**Selected crystals that contain silicon and their calculated bulk modulus, maximum zone-centre phonon frequency without LO shift and shear modulus**

The table below lists the bulk modulus, maximum zone-centre phonon frequency without LO shift and shear modulus of 16 crystals that contain silicon. All values were calculated with PET-OMAD-S in UPET 0.3.1.

```
crystal                bulk modulus (GPa)  max. phonon at Γ, no LO shift (cm⁻¹)  shear modulus (GPa)
HgSiSb2 (R3m)                       47.16                                327.61                 8.22
La2AlSi (Amm2)                      58.83                                326.44                21.46
SiGe4Sn (I-4m2)                     61.12                                365.32                32.13
Cd2SiSnP4 (I-4)                     71.92                                449.39                32.48
Si5Sn (P2/m)                        75.94                                485.95                41.22
Si5Sn (I-4m2)                       76.44                                472.37                37.82
Si9Pb (Imm2)                        77.99                                490.54                40.91
Si4Ge3SnC2 (Cm)                    101.44                                729.44                61.00
SiSn2C5 (R3m)                      149.25                               1133.80                44.83
HfNb3Si4 (Pm)                      165.52                                427.93                97.35
HfPdSi (half-Heusler)              168.97                                273.50                53.74
Zr2SiC (Pmc2_1)                    174.44                                455.72               107.39
TaSi2 (P6_222)                     179.20                                395.78               127.19
Ta3SiB2 (P-3m1)                    191.38                                657.08                63.26
W3Mo2Si10 (C2/m)                   209.20                                427.20               164.18
ZrSiO4 (I4_1/a)                    235.28                                866.80               106.78
```

The bulk modulus ranges from 47.16 GPa for HgSiSb2 to 235.28 GPa for ZrSiO4. A higher shear modulus is, for the most part, accompanied by a higher bulk modulus.

Zr2SiC and Ta3SiB2 do not follow the tendency. The shear modulus is 107.39 GPa for Zr2SiC and 63.26 GPa for Ta3SiB2, so higher for Zr2SiC, while the bulk modulus of Zr2SiC (174.44 GPa) is lower than that of Ta3SiB2 (191.38 GPa). A further exception is found for TaSi2 and ZrSiO4: TaSi2 has the higher shear modulus of the two (127.19 GPa against 106.78 GPa), yet its bulk modulus of 179.20 GPa is lower than that of ZrSiO4 (235.28 GPa). A comparison of averages gives a mean bulk modulus of 89.35 GPa for the 6 crystals that contain tin, against 150.80 GPa for all other entries.